Calculations with PET-OMAD-S in UPET provided the elastic constant C12, volume per atom and formation energy of the 8 crystals of 5 elements in the table.

\begin{tabular}{lrrr}
\hline
crystal & C12 (GPa) & volume per atom (Å³) & formation energy (eV/atom) \\
\hline
Ga2In2Bi2SbAs (R3m) & 30.04 & 31.52 & -0.0107 \\
Hg3Pb3TeSe2S3 (P31m) & 21.82 & 31.47 & -0.1943 \\
ZnBeCd4Te4Se2 (P3m1) & 38.95 & 29.18 & -0.3819 \\
Zn3Hg3TeSe2S3 (P31m) & 46.06 & 24.63 & -0.4079 \\
TaV2RuCN3 (P3m1) & 176.82 & 9.37 & -0.6376 \\
HfTiNb2C2N2 (P3m1) & 173.86 & 10.70 & -1.1673 \\
Cs2SnPbBrCl5 (P4/mmm) & 27.65 & 35.21 & -1.4858 \\
ZrHfTi2Nb2N6 (P3m1) & 150.48 & 10.47 & -1.6863 \\
\hline
\end{tabular}

With some exceptions, the crystals with a higher elastic constant C12 are those with a smaller volume per atom. Compared with Hg3Pb3TeSe2S3, Ga2In2Bi2SbAs has a higher elastic constant C12 (30.04 GPa against 21.82 GPa) and nevertheless a larger volume per atom (31.52 Å³ against 31.47 Å³).